## Effective hole mass and formation energy of crystals of three elements

This table holds the effective hole mass and formation energy that I calculated for 9 crystals of three elements. The calculations were done with LDA in Quantum ESPRESSO 7.5.

| crystal | structure | hole mass (mₑ) | formation energy (eV/atom) |
|---|---|---|---|
| Zn2CdS3 | P3m1 | 0.37 | -0.795 |
| TaCoSn | half-Heusler | 1.19 | -0.367 |
| TaVO5 | Pm | 1.76 | -2.805 |
| B6Sb5P | P3m1 | 0.22 | 0.315 |
| NaLiO | P6_3/mmc | 1.43 | -1.697 |
| Mg2TeSe | Cm | 0.52 | -1.021 |
| Li4I3Br | Pm-3m | 0.76 | -1.574 |
| ZrGe5N8 | R-3m | 0.47 | -0.449 |
| Si4GeC5 | R3m | 0.53 | -0.139 |

As a rule, the effective hole mass is smaller where the formation energy is higher, though not in every case. TaCoSn and Mg2TeSe are an exception. TaCoSn has the higher formation energy (-0.367 eV/atom against -1.021 eV/atom). Yet its effective hole mass is larger, at 1.19 mₑ against 0.52 mₑ. Of all the crystals, B6Sb5P has the highest formation energy, at 0.315 eV/atom, and TaVO5 has the lowest, at -2.805 eV/atom.